Results on bulk modulus and shear modulus for crystals of space group Cmmm

So far, 11 crystals of space group Cmmm have been calculated with SevenNet-0 in SevenNet, and their bulk modulus and shear modulus are listed in the table.

| crystal | bulk modulus (GPa) | shear modulus (GPa) |
|---|---|---|
| NbTeO | 76.34 | 21.0 |
| FePb3S4 | 57.63 | 21.9 |
| MnCu3 | 75.39 | 30.4 |
| CoNiRu2Si4 | 179.42 | 30.8 |
| V5Au | 189.09 | 30.8 |
| YbPd4Pt | 131.22 | 45.1 |
| Fe7CoPt8 | 189.48 | 59.5 |
| YIn7N8 | 154.58 | 64.1 |
| YAlIn2N4 | 188.53 | 79.2 |
| HfGe2SnO8 | 199.44 | 104.2 |
| YAl7N8 | 270.12 | 145.9 |

Among these crystals, YAl7N8 has the highest bulk modulus (270.12 GPa) and FePb3S4 the lowest (57.63 GPa). Crystals with a higher shear modulus mostly have a higher bulk modulus as well, though not in every case. The trend does not hold for YIn7N8 and V5Au. Although YIn7N8 has the higher shear modulus (64.1 GPa against 30.8 GPa), its bulk modulus is lower: 154.58 GPa against 189.09 GPa. In the comparison of YAlIn2N4 with Fe7CoPt8, we found a further exception. Here YAlIn2N4 has the higher shear modulus (79.2 GPa versus 59.5 GPa for Fe7CoPt8), and still its bulk modulus is lower (188.53 GPa versus 189.48 GPa).

Whether each of these crystals can actually be made is not shown by such calculations. Some of them exist only on paper.